Tabulated distance to the site's neighbours, density of states near the Fermi level and change in volume per atom of point defects in crystals that contain tin

The table below lists the distance to the site's neighbours, density of states near the Fermi level and change in volume per atom of 16 point defects in crystals that contain tin, as calculated with rVV10 in the unnamed plane-wave code.

| crystal | crystal structure | defect | mean distance to neighbours (Å) | DOS within 0.4 eV of the Fermi level (states/eV per atom) | change in volume (%) |
|---|---|---|---|---|---|
| HgSnTeSe | Pm | Al-doped, −1.6% biaxial strain in the (100) plane, cell of 32 atoms | 2.89 | 0.3 | −0.67 |
| GeSn6C5 | P3m1 | 5.56% Ga | 2.10 | 0.1 | −1.60 |
| Nb2Sn2SeS7 | P3m1 | Bi-doped, cell of 36 atoms | 2.84 | 0.4 | 2.95 |
| Hf2TaSnS8 | P3m1 | La-doped, cell of 48 atoms | 2.78 | 0.3 | 1.67 |
| Ta2Sn3Se10 | C2/m | Bi-doped, cell of 30 atoms | 2.92 | 0.3 | 1.48 |
| PtSnSe4 | P-3m1 | Cr-doped, cell of 24 atoms | 2.58 | 0.3 | −0.57 |
| SnPbTeSe2 | R3m | I-doped, cell of 35 atoms | 3.34 | 0.5 | 0.95 |
| Sn2TeSeS2 | Cm | P-doped, cell of 24 atoms | 2.65 | 0.3 | −0.07 |
| Sn3Te4 | R-3m | Bi-doped, cell of 28 atoms | 3.20 | 0.5 | 0.96 |
| NbSnSeS3 | Cm | N-doped, cell of 36 atoms | 1.84 | 0.2 | −1.59 |
| WMoSn2S8 | Pmm2 | Sb-doped, cell of 24 atoms | 2.75 | 0.3 | 0.31 |
| NbSn2Se3S3 | P3m1 | As-doped, cell of 36 atoms | 2.62 | 0.3 | −0.15 |
| CuSnO2 | P4mm | Sb-doped, cell of 32 atoms | 2.15 | 0.3 | 2.38 |
| NbSn2S6 | P-3m1 | Se-doped, cell of 36 atoms | 2.70 | 0.3 | 0.82 |
| TiPt2SnSe8 | P3m1 | Sb-doped, cell of 48 atoms | 2.80 | 0.3 | 0.16 |
| CuSn3O4 | P4mm | In-doped, cell of 32 atoms | 2.27 | 0.2 | 4.32 |

As a rule, though not without exceptions, the crystals with the higher density of states near the Fermi level are also those with the larger distance to the site's neighbours. This does not hold for Bi-doped Nb2Sn2SeS7 and Bi-doped Ta2Sn3Se10. The density of states near the Fermi level is 0.4 states/eV per atom for Bi-doped Nb2Sn2SeS7 and 0.3 states/eV per atom for Bi-doped Ta2Sn3Se10, whereas the distance to the site's neighbours is 2.84 Å for Bi-doped Nb2Sn2SeS7 and 2.92 Å for Bi-doped Ta2Sn3Se10, so that the distance to the site's neighbours of Bi-doped Nb2Sn2SeS7 is smaller. Of the crystals in the table, I-doped SnPbTeSe2 has the largest distance to the site's neighbours, at 3.34 Å, and N-doped NbSnSeS3 has the smallest, at 1.84 Å.